Crystals of space group Cm: calculated Young's modulus, density and bulk modulus

The following values of Young's modulus, density and bulk modulus for 10 crystals of space group Cm are calculated, not measured. The calculations used PET-OMAD-S as implemented in UPET.

```
crystal,Young's modulus (GPa),density (g/cm³),bulk modulus (GPa)
TaWCN,567.24,15.43,345.0
Zr2Nb3C2N3,360.29,7.75,258.8
Al2GaIn3N6,183.25,5.84,155.0
Ta5SbAs3,172.84,12.37,120.9
Ge11C3,143.24,5.68,95.2
GeSnPb3C3,106.16,8.61,79.0
Si2Ge3C,112.39,4.20,78.5
AlGa2In2P5,94.29,4.13,73.2
MgCd5Te3Se2S,37.08,5.31,44.7
MgCdTe2,32.28,4.81,37.4
```

On the whole, the Young's modulus tends to be higher where the bulk modulus is higher. GeSnPb3C3 does not follow this pattern: its bulk modulus is higher than that of Si2Ge3C (79.0 GPa against 78.5 GPa), yet its Young's modulus is lower (106.16 GPa against 112.39 GPa).